## Table of change in volume per atom, distance to the site's neighbours and substitution energy for point defects in crystals that contain aluminium

Listed below are 15 point defects in crystals that contain aluminium together with their change in volume per atom, distance to the site's neighbours and substitution energy. All values were calculated with PET-OMat-S using UPET.

```
crystal     crystal structure                                                                defect  change in volume (%)  mean distance to neighbours (Å)  substitution energy (eV)
Al2Ga3N5                   Cm                                            Cd-doped, cell of 30 atoms                 3.424                            2.216                       5.2
AlGaO3                    R3c                                            In-doped, cell of 40 atoms                 1.783                            2.164                       1.2
AlInAsP                  Pmm2                                            Sn-doped, cell of 32 atoms                 1.690                            2.619                       1.2
Al2CuS2O2                Imma                                            As-doped, cell of 28 atoms                 1.631                            2.478                       1.8
AlCuO2                   R-3m                                            Ge-doped, cell of 28 atoms                 1.462                            1.937                       5.0
InAlN2                   P3m1  Sn-doped, +1.6% biaxial strain in the (0001) plane, cell of 36 atoms                 1.264                            2.138                       3.0
TiAlCo2               Heusler                                            Ni-doped, cell of 32 atoms                 0.370                            2.536                       0.1
AlGa3As2P2                 Cm                                            Ge-doped, cell of 32 atoms                 0.246                            2.456                       1.0
MnAl2FeRh4             P4/mmm                                            Zn-doped, cell of 32 atoms                 0.216                            2.633                       1.1
Al3Ga2Sb5                 R3m                                            Sn-doped, cell of 30 atoms                 0.087                            2.655                       0.6
AlRu2Mo               Heusler                                            Re-doped, cell of 32 atoms                -0.076                            2.647                       0.9
MnAl                   P4/mmm                                            Ge-doped, cell of 32 atoms                -0.194                            2.660                       0.4
Al4Co2NiIr             P4/mmm                                            Fe-doped, cell of 32 atoms                -0.209                            2.660                       0.5
AlB2P3                 Cmc2_1                                            Si-doped, cell of 72 atoms                -0.420                            2.303                       0.8
Ga3AlN4                 P-43m                                            Si-doped, cell of 32 atoms                -0.922                            1.796                       0.8
```

The substitution energy of Cd-doped Al2Ga3N5, 5.2 eV, is the highest value in the table. At the other end, 0.1 eV is obtained for Ni-doped TiAlCo2. In general, the substitution energy is higher where the change in volume per atom is larger.

An exception is found for Ni-doped TiAlCo2 and Si-doped AlB2P3: the change in volume per atom of Ni-doped TiAlCo2 is larger (0.370 % against -0.420 %), yet its substitution energy is lower (0.1 eV against 0.8 eV). Among the listed crystals, 3 contain nitrogen. Their mean substitution energy is 3.0 eV, against 1.2 eV for the others.